**Calculated mean nearest-neighbour distance and density of elemental crystals**

This table gives mean nearest-neighbour distance and density for 7 elemental crystals. None of these values are measured. They come from r2SCAN+D3(BJ)-ATM calculations carried out in the unnamed plane-wave code.

| crystal | mean nearest-neighbour distance (Å) | density (g/cm³) |
|---|---|---|
| Bi (R-3m) | 3.0672 | 9.7 |
| Ti (fcc) | 2.8922 | 4.6 |
| Nb (bcc) | 2.8487 | 8.7 |
| Ti (bcc) | 2.8017 | 4.7 |
| W (bcc) | 2.7387 | 19.3 |
| Mo (bcc) | 2.7224 | 10.3 |
| O (P4_2/mnm) | 1.2055 | 1.5 |

Sorting the table by mean nearest-neighbour distance does not bring the density into any recognizable order. The density is highest for W (19.3 g/cm³) and lowest for O (1.5 g/cm³). W and Mo have nearly the same mean nearest-neighbour distance (2.7387 Å and 2.7224 Å) but clearly different densities: 19.3 g/cm³ and 10.3 g/cm³.